# Table of densities of states near the Fermi level for crystals that contain zirconium

Listed below are 11 crystals that contain zirconium with their densities of states near the Fermi level, calculated in VASP 6.6.1 at the revTPSS level. Structural relaxation was done in advance, with r2SCAN. The mean atomic mass requires no calculation. It is fixed by the formula. Calculations of this kind do not show whether all of these crystals can be made. Some exist only on paper.

| crystal | structure | DOS within 0.2 eV of the Fermi level (states/eV per atom) | mean atomic mass (u) |
|---|---|---|---|
| Zr5Te4 | I4/m | 0.62 | 107.39 |
| ZrCd3 | I4/mmm | 0.47 | 107.11 |
| Zr2InC | P6_3/mmc | 0.28 | 77.32 |
| ZrHf2RuN4 | Pmmm | 0.34 | 75.66 |
| Zr2HfNb2N5 | R3m | 0.35 | 61.68 |
| Zr3N2 | R-3c | 0.44 | 60.34 |
| Zr2AlC | P6_3/mmc | 0.34 | 55.36 |
| Zr4CN3 | Cmmm | 0.28 | 52.37 |
| K2ZrWO6 | P4/mmm | 0.09 | 44.93 |
| ZrAl3 | I4/mmm | 0.27 | 43.04 |
| ZrTi2VC4 | C2/m | 0.29 | 35.74 |

As a tendency, the crystals with the higher mean atomic masses also have the higher densities of states near the Fermi level. The tendency does not hold for Zr2InC compared with Zr3N2. Although the mean atomic mass of Zr2InC is higher, at 77.32 u against 60.34 u, its density of states near the Fermi level of 0.28 states/eV per atom is lower than the 0.44 states/eV per atom of Zr3N2. Of all entries, Zr5Te4 has the highest density of states near the Fermi level (0.62 states/eV per atom) and K2ZrWO6 the lowest density of states near the Fermi level (0.09 states/eV per atom).